# Computed maximum shift of a host atom and defect formation energy across oxygen interstitials

For 8 oxygen interstitials, the maximum shift of a host atom and defect formation energy were calculated in MACE at the MACE-MPA-0 level and are listed below.

| crystal | crystal structure | defect | max. shift of a host atom (Å) | defect formation energy (eV) |
|---|---|---|---|---|
| LaY3O6 | P3m1 | O interstitial, cell of 31 atoms | 0.734 | 0.22 |
| Na6HgSb | P-6m2 | O interstitial, cell of 25 atoms | 0.287 | -3.94 |
| GeSnO4 | Cmmm | O interstitial, cell of 25 atoms | 0.707 | 2.14 |
| ScNbC2 | R-3m | O interstitial, cell of 29 atoms | 0.306 | -0.57 |
| Nb15In | Pm-3m | O interstitial, cell of 33 atoms | 0.379 | -2.73 |
| HfO2 | I4_1/amd | O interstitial, cell of 31 atoms | 0.734 | 6.66 |
| AgAu | R-3m | O interstitial, cell of 33 atoms | 0.319 | 0.84 |
| ZrHfO4 | Pc | O interstitial, cell of 25 atoms | 0.859 | 1.68 |

At the top of the maximum shift of a host atom range sits the O interstitial in ZrHfO4 with 0.859 Å. At the bottom is the O interstitial in Na6HgSb with 0.287 Å. By and large, maximum shift of a host atom increases along with defect formation energy across these crystals. One exception: the O interstitial in GeSnO4 has the higher defect formation energy (2.14 eV against 0.22 eV for the O interstitial in LaY3O6), yet its maximum shift of a host atom (0.707 Å) is smaller than that of the O interstitial in LaY3O6 (0.734 Å). Mean maximum shift of a host atom: 0.758 Å for the 4 crystals that contain oxygen, 0.323 Å for all others.

Each defect is neutral, and its energy is given for atoms exchanged with the pure elements.